### Band gap, electron affinity and ionisation energy across a set of films that contain selenium

Below are the band gap, electron affinity and ionisation energy of 6 films that contain selenium. All values were calculated with PBE using VASP 6.6.1. For the geometry, we relied on structures relaxed earlier with PBEsol.

| crystal | crystal structure | film | band gap (eV) | electron affinity (eV) | ionisation energy (eV) |
|---|---|---|---|---|---|
| GeSnTeSe(010) | Cm | 6.3 Å | 0.487 | 4.085 | 4.57 |
| Ge3Sn3Te3SeS2(010) | Cm | 12.4 Å | 0.682 | 3.970 | 4.65 |
| SnPb2TeSe2(010) | Imm2 | 6.2 Å | 0.923 | 3.190 | 4.11 |
| HgSe(11-20) | wurtzite | 4.3 Å | 1.413 | 3.993 | 5.41 |
| CdSe(11-20) | wurtzite | 4.3 Å | 2.177 | 3.673 | 5.85 |
| ZnSe(10-10) | wurtzite | 3.4 Å | 2.307 | 3.344 | 5.65 |

The ionisation energy ranges from 4.11 eV for SnPb2TeSe2(010) up to 5.85 eV for CdSe(11-20). On the whole, the ionisation energy follows the band gap upward, although some crystals may not fit the trend. Compare SnPb2TeSe2(010) with GeSnTeSe(010). The band gap is larger for SnPb2TeSe2(010) (0.923 eV against 0.487 eV), but the ionisation energy of SnPb2TeSe2(010) is lower (4.11 eV against 4.57 eV). For the 3 crystals that contain tellurium, the ionisation energy comes to 4.44 eV on average, against 5.64 eV for the remaining ones.